The table lists 9 crystals of space group Pmm2 that contain arsenic. For each one it gives the bulk modulus, density and mean nearest-neighbour distance. All values were calculated with r2SCAN in the unnamed plane-wave code.

\begin{tabular}{lrrr}
\hline
crystal & bulk modulus (GPa) & density (g/cm³) & mean nearest-neighbour distance (Å) \\
\hline
GaInAsP & 70.0 & 5.0 & 2.4575 \\
AlInAsP & 72.5 & 4.3 & 2.4564 \\
In6Sb3AsP2 & 52.2 & 5.4 & 2.6885 \\
AlTlAsP & 65.5 & 5.6 & 2.4716 \\
Al5InAs6 & 72.7 & 4.1 & 2.4687 \\
TaGaCd2As4 & 61.9 & 6.2 & 2.4925 \\
Al3In3Sb2AsP3 & 63.5 & 4.4 & 2.5062 \\
Ga6Sb3AsP2 & 65.4 & 5.1 & 2.5010 \\
AlGa3Bi3As & 48.8 & 6.6 & 2.6553 \\
\hline
\end{tabular}

The bulk modulus and the mean nearest-neighbour distance tend to move in opposite directions. Where the bulk modulus is higher, the mean nearest-neighbour distance is usually smaller. In6Sb3AsP2 and AlGa3Bi3As go against the trend. The bulk modulus is 52.2 GPa for In6Sb3AsP2 and 48.8 GPa for AlGa3Bi3As. But the mean nearest-neighbour distance is 2.6885 Å for In6Sb3AsP2 and 2.6553 Å for AlGa3Bi3As, so it is larger for In6Sb3AsP2.